### Calculated band gaps of crystals that contain indium

Listed are 19 crystals that contain indium together with their band gaps. The values were calculated in GPAW 26.7.0 with PBE. Relaxation of the crystal structures had been carried out beforehand with PBEsol. Unlike the other columns, the mean atomic mass is obtained from the formula alone and not from the calculations.

| crystal | band gap (eV) | mean atomic mass (u) |
|---|---|---|
| In4Sb3As (P3m1) | 0.00 | 112.44 |
| AlInP2 (Cm) | 1.56 | 50.94 |
| AlGa2In3As6 (P3m1) | 0.00 | 80.03 |
| Al3InAs4 (Amm2) | 1.19 | 61.93 |
| AlIn4BN6 (P3m1) | 0.16 | 48.43 |
| GaIn7As8 (Pmm2) | 0.00 | 92.05 |
| TaInS2 (P-6m2) | 0.00 | 89.97 |
| LuAl2InO6 (Cm) | 3.08 | 43.97 |
| YSc2In2N5 (Immm) | 1.12 | 47.85 |
| MgTiIn2N4 (P-6m2) | 0.39 | 44.73 |
| NaInTe2 (I4/mcm) | 0.59 | 98.25 |
| Ga2InSb2P (P3m1) | 0.00 | 88.13 |
| YInN2 (Cmmm) | 0.83 | 57.94 |
| AlGa2In2P5 (Cm) | 1.48 | 55.09 |
| AlGa5In2As8 (I-4m2) | 0.33 | 75.29 |
| Al2In2S5O (C2) | 0.81 | 45.99 |
| LaScAlInO6 (I-4) | 1.98 | 42.17 |
| GaIn3As4 (Amm2) | 0.00 | 89.23 |
| InGaZnO4 (Imma) | 1.69 | 44.85 |

Taken as a whole, the data suggest that a higher mean atomic mass is usually accompanied by a smaller band gap. One departure from this pattern concerns AlGa2In2P5 and MgTiIn2N4. The mean atomic mass of AlGa2In2P5 is higher (55.09 u against 44.73 u), while its band gap is larger (1.48 eV against 0.39 eV).

It is generally the case that PBE gives band gaps smaller than those measured.